## Substitution energy and distance to the site's neighbours of silicon-doped crystals from calculation

The table lists the substitution energy and distance to the site's neighbours of 16 silicon-doped crystals, calculated with PBEsol in GPAW 26.7.0.

| crystal | crystal structure | defect | substitution energy (eV) | mean distance to neighbours (Å) |
|---|---|---|---|---|
| TiAl4Cu | I4/mmm | Si-doped, cell of 24 atoms | −0.659 | 2.63 |
| GeP | – | Si-doped, sheet, cell of 36 atoms | −0.296 | 2.31 |
| Ge3C | P3m1 | Si-doped, cell of 32 atoms | −0.132 | 2.33 |
| Ga2Pt | antifluorite | Si-doped, cell of 24 atoms | 0.051 | 2.47 |
| CaGaGe | P6_3/mmc | Si-doped, cell of 36 atoms | 0.277 | 2.50 |
| Ga | Cmce | Si-doped, cell of 32 atoms | 0.429 | 2.65 |
| Al2GaInSbAs3 | Pm | Si-doped, cell of 32 atoms | 0.534 | 2.46 |
| Ga3Sb2As | I-4m2 | Si-doped, cell of 30 atoms | 1.054 | 2.44 |
| AlGa5As6 | P3m1 | Si-doped, cell of 48 atoms | 1.086 | 2.42 |
| ZnGeP2 | P-4m2 | Si-doped, cell of 32 atoms | 1.236 | 2.37 |
| Ga3AlAs4 | P-4m2 | Si-doped, +1% biaxial strain in the (001) plane, cell of 32 atoms | 1.249 | 2.41 |
| Al2B3N5 | R3m | Si-doped, cell of 40 atoms | 1.390 | 1.77 |
| AlGa2As3 | I-4m2 | Si-doped, −1.2% biaxial strain in the (001) plane, cell of 30 atoms | 1.395 | 2.39 |
| Al5GaSb2As4 | Cm | Si-doped, cell of 24 atoms | 1.595 | 2.46 |
| Al7Te10 | R32 | Si-doped, cell of 34 atoms | 1.658 | 2.66 |
| Al5GaAs6 | Pmm2 | Si-doped, cell of 24 atoms | 1.805 | 2.43 |

- Si-doped Al7Te10 has the largest distance to the site's neighbours in the table, and Si-doped Al2B3N5 has the smallest distance to the site's neighbours.
- Across these crystals, the substitution energy does not follow the distance to the site's neighbours in any clear way.
- Si-doped TiAl4Cu and Si-doped Al7Te10 have nearly the same distance to the site's neighbours (2.63 Å and 2.66 Å) but clearly different values of the substitution energy (−0.659 eV and 1.658 eV).

The defects carry no charge, and their energies assume exchange of atoms with the pure elements.